# Point defects in crystals that contain lithium: outward shift of the neighbours, defect formation energy and maximum shift of a host atom

Each row of the table is one of 17 point defects in crystals that contain lithium, and the columns give its outward shift of the neighbours, defect formation energy and maximum shift of a host atom. The numbers were calculated in MACE 0.3.16 with MACE-MPA-0.

```
crystal	crystal structure	defect	mean outward shift of neighbours (Å)	defect formation energy (eV)	max. shift of a host atom (Å)
LiCrSeS	R3m	S-on-Se antisite, cell of 28 atoms	-0.055	-0.3	0.075
Li2S	I4/mmm	Li vacancy, −1% biaxial strain in the (001) plane, cell of 47 atoms	0.124	0.1	0.186
Li3Mg3Hg2	P-6m2	Mg-on-Li antisite, cell of 24 atoms	0.032	0.2	0.070
Li2MgPb	Heusler	Mg vacancy, cell of 31 atoms	-0.165	0.2	0.165
Li2Ga2SiGe	P-4m2	Ge-on-Ga antisite, cell of 24 atoms	0.041	0.5	0.064
Li2InNi	F-43m	In-on-Li antisite (next to 4 In and 4 Li), cell of 32 atoms	0.103	0.5	0.135
LiGa2Pd	Heusler	Li vacancy, cell of 31 atoms	-0.118	0.5	0.118
Li11Mg	P-6m2	Li vacancy (site 3 of 6), cell of 47 atoms	-0.024	0.6	0.077
LiNi2P2	I4/mmm	Ni vacancy, cell of 24 atoms	-0.058	1.2	0.093
NaLiNb2O6	R3	Nb-on-Li antisite, cell of 40 atoms	-0.064	1.3	0.205
Li3Be4AgP4	I4mm	P vacancy (site 1 of 3), cell of 23 atoms	-0.126	1.4	2.062
LiCdPtSn	F-43m	Pt vacancy, cell of 31 atoms	-0.097	1.7	0.147
Li2Mg4NiPt	R-3m	Mg-on-Pt antisite, cell of 32 atoms	0.137	2.8	0.139
Li2CdGeO4	C222_1	O vacancy (next to 1 Ge), cell of 31 atoms	-0.141	3.8	0.529
Li3Ti8O16	P-4m2	O vacancy (site 4 of 4), cell of 26 atoms	0.192	5.8	0.240
Ba3LiRu2O9	P6_3/mmc	Ba vacancy (site 2 of 2), cell of 29 atoms	0.030	6.9	0.378
LiYO2	P2_1/c	Li-on-Y antisite, cell of 32 atoms	0.126	7.1	0.364
```

As a rule, the maximum shift of a host atom is larger where the defect formation energy is higher. This is a tendency, not a strict law. The Li vacancy in Li11Mg and the Li vacancy in Li2S are an example where the tendency fails: the defect formation energy of the Li vacancy in Li11Mg is higher (0.6 eV against 0.1 eV), and still its maximum shift of a host atom, 0.077 Å, is smaller than the 0.186 Å found for the Li vacancy in Li2S.